# The band gaps of crystals that contain sulfur

This table covers 12 crystals that contain sulfur. Their band gaps were obtained from calculations with HSEsol in VASP. The geometries used here come from an earlier relaxation with PBE. The column for mean atomic mass reflects only the formula of each crystal, not any calculated property. Such calculations leave open whether each of these crystals can be synthesized. Some of them have been described only theoretically.

```
crystal            mean atomic mass (u)  band gap (eV)
Ge4Sn3S7 (C2/m)                   62.22          0.000
PbSnS2 (R-3m)                     97.51          0.291
PdPtS2 (Pmmm)                     91.41          0.946
PdPtS2 (Pmm2)                     91.41          1.007
Mg2Cd2TeS3 (P3m1)                 62.15          1.050
Mg3SO2 (P-3m1)                    22.83          1.468
Sn4SeS7 (R3m)                     64.85          1.687
CdS (wurtzite)                    72.23          2.002
Zn2SeS (P6_3mc)                   60.45          2.385
Zn2SeS (Cm)                       60.45          2.553
NaLi2AgS2 (P-4m2)                 34.81          2.567
MgZn2SeS2 (P3m1)                  49.69          2.670
```

A larger band gap tends to go with a lower mean atomic mass, although not in every case. One departure from the trend concerns Zn2SeS (Cm) and Mg3SO2. The band gap is 2.553 eV for Zn2SeS (Cm) and 1.468 eV for Mg3SO2, while the mean atomic mass is 60.45 u and 22.83 u respectively, so the mean atomic mass of Zn2SeS (Cm) is higher. The 3 crystals that contain zinc have a mean band gap of 2.536 eV. For the others, the mean is 1.224 eV.